**Worked example: birefringence, formation energy and effective hole mass of crystals of three elements**

The following table collects the birefringence, formation energy and effective hole mass for 10 crystals of three elements. Every entry comes from a calculation with r2SCAN+D3(BJ) in the unnamed code.

```
crystal	birefringence, extraordinary less ordinary index	formation energy (eV/atom)	hole mass (mₑ)
Si7SnC8 (P3m1)	0.0815	-0.16	0.61
Hf2GeN4 (I-42d)	0.0966	-1.25	0.86
HfSiS4 (I4_1/amd)	0.2321	-1.25	0.96
BSbO4 (I4_1/amd)	-0.0212	-1.84	1.75
BaSr5O6 (P-62m)	0.0350	-2.92	0.87
Sr4CaO5 (I4/m)	-0.0008	-3.08	0.90
MgTiO3 (R3c)	-0.1088	-3.26	1.96
LuNbO4 (I4_1/a)	-0.0765	-3.45	2.03
ScAlO3 (R3c)	-0.0610	-3.59	1.11
PaYO4 (I4_1/amd)	0.0485	-4.07	1.12
```

The highest birefringence in the table belongs to HfSiS4 (0.2321). The lowest belongs to MgTiO3 (-0.1088). In most rows, the effective hole mass is smaller when the birefringence is higher. This is a tendency rather than a strict rule. A departure from this is found for HfSiS4 and Si7SnC8. Although the birefringence of HfSiS4 is higher (0.2321 versus 0.0815), its effective hole mass is larger (0.96 mₑ versus 0.61 mₑ). If we pick out the 7 crystals that contain oxygen, their mean birefringence is -0.0264, compared with 0.1367 for the remaining ones.